# Calculated volume per atom and density of crystals of space group P4/mmm that contain oxygen

We calculated the volume per atom and density of 9 crystals of space group P4/mmm that contain oxygen with PBEsol as implemented in the unnamed plane-wave code, and the table that follows reports the values obtained. No calculation was needed for the mean atomic mass, which is obtained directly from the chemical formula.

\begin{tabular}{lrrr}
\hline
crystal & volume per atom (Å³) & mean atomic mass (u) & density (g/cm³) \\
\hline
Ta4O & 15.14 & 148 & 16.23 \\
Ta2SeO & 14.97 & 114 & 12.67 \\
Ba2CuHgO4 & 17.72 & 75 & 7.06 \\
LiAuO4 & 9.72 & 45 & 7.63 \\
BaTiHO2 & 12.49 & 44 & 5.80 \\
BaSrTi2O6 & 12.15 & 42 & 5.70 \\
BaSr3Ti4O12 & 11.97 & 39 & 5.44 \\
SrVHO2 & 10.75 & 34 & 5.30 \\
SrMg3O4 & 11.78 & 28 & 3.96 \\
\hline
\end{tabular}

As a rule, though not without exceptions, the crystals with a higher mean atomic mass are also those with a larger volume per atom. An exception to the trend appears when LiAuO4 is compared with BaSr3Ti4O12. The mean atomic mass of LiAuO4, 45 u, is higher than that of BaSr3Ti4O12, 39 u, and still its volume per atom is smaller, 9.72 Å³ against 11.97 Å³. Of all the crystals listed, Ba2CuHgO4 shows the largest volume per atom (17.72 Å³) and LiAuO4 the smallest (9.72 Å³). The mean volume per atom amounts to 11.66 Å³ among the 4 crystals that contain strontium and to 14.01 Å³ among the remaining ones.